We calculated density and minimum optical phonon frequency for 10 crystals that contain yttrium with MACE-MPA-0, using MACE, and put the results in the table below. Just to be clear, the mean atomic mass comes from the formula, not from the calculations.

```
crystal      structure  density (g/cm³)  min. optical phonon at Γ (cm⁻¹)  mean atomic mass (u)
YIr2       cubic Laves             14.4                               77                 157.8
YCdAu2         Heusler             11.5                               59                 148.8
YTaPb2O6          Pmm2              8.0                              -77                  78.0
YAuTeO            P3m1              7.6                               10                 107.4
YSc2In2N5           Cm              6.2                              105                  47.8
LaYSb2            R-3m              6.0                              101                 117.8
Y2NiO4          I4/mmm              5.9                              -65                  42.9
YAlO3             R-3c              5.2                               50                  32.8
LiYTeSe           P3m1              4.8                               84                  75.6
Na2YAgBr6        Fm-3m              3.4                              -84                  72.2
```

There's no obvious trend connecting mean atomic mass with minimum optical phonon frequency in these data. Of the crystals listed, 4 contain oxygen. Their minimum optical phonon frequency averages -20 cm⁻¹, against 57 cm⁻¹ for the remaining ones. Of all the crystals listed, YSc2In2N5 comes out with the highest minimum optical phonon frequency, 105 cm⁻¹, while Na2YAgBr6 has the lowest, -84 cm⁻¹. Any phonon frequency listed below zero is really an imaginary frequency. When that shows up, we read it as the structure not being stable in this form.